# Point defects in crystals that contain barium: maximum atomic spin moment, change in volume per atom, distance to the site's neighbours and maximum gap near the Fermi level

For 7 point defects in crystals that contain barium I have put together the maximum atomic spin moment, change in volume per atom, distance to the site's neighbours and maximum gap near the Fermi level below. None of these numbers are measured. They come from r2SCAN calculations run in VASP 6.6.1.

```json
[
  {"crystal": "BaIF", "crystal structure": "P4/nmm", "defect": "S-doped, cell of 24 atoms", "max. spin moment of an atom (μB)": 0.388, "change in volume (%)": 3.610, "mean distance to neighbours (Å)": 2.9512, "max. gap near the Fermi level (eV)": 3.24},
  {"crystal": "Ba6Ni5O15", "crystal structure": "R32", "defect": "Pd-doped, cell of 26 atoms", "max. spin moment of an atom (μB)": 1.618, "change in volume (%)": 2.127, "mean distance to neighbours (Å)": 2.0147, "max. gap near the Fermi level (eV)": 0.70},
  {"crystal": "Ba2ZrPbO6", "crystal structure": "I4/m", "defect": "8.33% N", "max. spin moment of an atom (μB)": 0.592, "change in volume (%)": 1.188, "mean distance to neighbours (Å)": 2.1894, "max. gap near the Fermi level (eV)": 0.93},
  {"crystal": "BaO", "crystal structure": "NiAs type", "defect": "Rb-doped, cell of 36 atoms", "max. spin moment of an atom (μB)": 0.055, "change in volume (%)": 0.494, "mean distance to neighbours (Å)": 2.9196, "max. gap near the Fermi level (eV)": 3.02},
  {"crystal": "BaF2", "crystal structure": "fluorite", "defect": "K-doped, cell of 24 atoms", "max. spin moment of an atom (μB)": 0.093, "change in volume (%)": 0.033, "mean distance to neighbours (Å)": 2.7535, "max. gap near the Fermi level (eV)": 7.48},
  {"crystal": "BaO2", "crystal structure": "I4/mmm", "defect": "K-doped, cell of 24 atoms", "max. spin moment of an atom (μB)": 0.076, "change in volume (%)": 0.019, "mean distance to neighbours (Å)": 2.8154, "max. gap near the Fermi level (eV)": 2.76},
  {"crystal": "BaI2", "crystal structure": "P-62m", "defect": "S-doped, cell of 27 atoms", "max. spin moment of an atom (μB)": 0.397, "change in volume (%)": -1.821, "mean distance to neighbours (Å)": 3.1976, "max. gap near the Fermi level (eV)": 2.23}
]
```

There is a tendency for a larger maximum atomic spin moment to go with a smaller maximum gap near the Fermi level. It is a tendency, not a strict rule. Compare S-doped BaIF with K-doped BaO2: the maximum atomic spin moment is 0.388 μB for S-doped BaIF and 0.076 μB for K-doped BaO2, so S-doped BaIF has the larger maximum atomic spin moment. Even so, its maximum gap near the Fermi level of 3.24 eV is larger than the 2.76 eV of K-doped BaO2. A further case is K-doped BaF2 compared with Rb-doped BaO. Its maximum atomic spin moment is larger, 0.093 μB rather than 0.055 μB, while its maximum gap near the Fermi level is larger, 7.48 eV rather than 3.02 eV. Pd-doped Ba6Ni5O15 has the largest maximum atomic spin moment in the table, at 1.618 μB. The smallest maximum atomic spin moment belongs to Rb-doped BaO, at 0.055 μB.